# Table of band gap and effective electron mass for crystals that contain iodine

This entry collects band gap and effective electron mass of 10 crystals that contain iodine, each obtained with PBE in FLEUR. The crystal structures were relaxed beforehand with r2SCAN.

```
crystal	band gap (eV)	electron mass (mₑ)
CsSnI2Cl (P4/mmm)	0.4	0.08
CuI (zinc blende)	1.2	0.15
CsPbI3 (cubic perovskite)	1.4	0.17
AgI (zinc blende)	1.3	0.17
CsPbI2Cl (P4/mmm)	1.5	0.18
CsPbICl2 (P4/mmm)	1.6	0.19
RbI (CsCl type)	3.4	0.29
CsI (CsCl type)	3.8	0.29
LiI (rock salt)	4.3	0.29
KI (CsCl type)	3.3	0.30
```

The effective electron masses span 0.08 mₑ (CsSnI2Cl) to 0.30 mₑ (KI). The band gap tends to follow the effective electron mass: a larger effective electron mass usually comes with a larger band gap. KI and CsI go against this tendency: KI has the larger effective electron mass (0.30 mₑ against 0.29 mₑ), yet its band gap is smaller (3.3 eV against 3.8 eV). Averaged over the 3 crystals that contain chlorine, the effective electron mass is 0.15 mₑ, compared with 0.24 mₑ for the rest.